The table lists the lattice parameter a, product of resistivity and mean free path and density of states near the Fermi level of 7 crystals of space group I4/mmm, calculated with PBE in GPAW. The column for mean atomic mass is derived from the formula of each crystal and involves no calculation.

| crystal | mean atomic mass (u) | a (Å) | resistivity × mean free path (×10⁻¹⁶ Ω m²) | DOS within 0.2 eV of the Fermi level (states/eV per atom) |
|---|---|---|---|---|
| Hf2Zn | 141 | 3.25 | 12.625 | 0.7 |
| YAg2 | 102 | 3.75 | 16.511 | 0.4 |
| LaFe2P2 | 63 | 3.83 | 11.657 | 0.8 |
| NbAl3 | 43 | 3.85 | 70.721 | 0.1 |
| NbPd3 | 103 | 3.93 | 13.338 | 0.5 |
| NaGa4 | 60 | 4.28 | 17.985 | 0.2 |
| LaAl4 | 49 | 4.35 | 12.828 | 0.5 |

NbAl3 shows the largest product of resistivity and mean free path in the table (70.721 ×10⁻¹⁶ Ω m²). The smallest product of resistivity and mean free path belongs to LaFe2P2 (11.657 ×10⁻¹⁶ Ω m²). In general, a higher density of states near the Fermi level goes with a smaller product of resistivity and mean free path in this table.